**Overview of the calculated Young's modulus and maximum zone-centre phonon frequency without LO shift of crystals that contain germanium**

For 17 crystals that contain germanium, the Young's modulus and maximum zone-centre phonon frequency without LO shift were calculated with PBEsol using the unnamed plane-wave code, and the results are given in the table.

| crystal | structure | Young's modulus (GPa) | max. phonon at Γ, no LO shift (cm⁻¹) |
|---|---|---|---|
| InAuPdGe | P3m1 | 37.27 | 170 |
| MgGeSbN | P3m1 | 55.27 | 650 |
| MgGeAsP | I2_12_12_1 | 71.68 | 363 |
| Cu2GeSe2S | Imm2 | 76.66 | 295 |
| GeSn2C | P-4m2 | 99.45 | 473 |
| NiPdGe | Pmn2_1 | 99.58 | 260 |
| Ge3Se2S | Immm | 121.00 | 188 |
| ZnGeP2 | I-42d | 127.71 | 386 |
| BaSrRh4Ge4 | C2/m | 134.71 | 263 |
| IrRuSiGe | P4mm | 170.96 | 395 |
| Ta2NbGe3 | P-3m1 | 178.34 | 255 |
| Pt4SiGe | C2/m | 179.54 | 365 |
| Fe6Ge2C | P-62m | 214.07 | 508 |
| HfNiGe | half-Heusler | 226.46 | 249 |
| MgGa2GeN4 | I-4 | 238.21 | 695 |
| WSiGe | F222 | 263.81 | 346 |
| NbGe2 | I4/mmm | 294.27 | 220 |

When the crystals are compared by maximum zone-centre phonon frequency without LO shift, no consistent pattern in the Young's modulus emerges.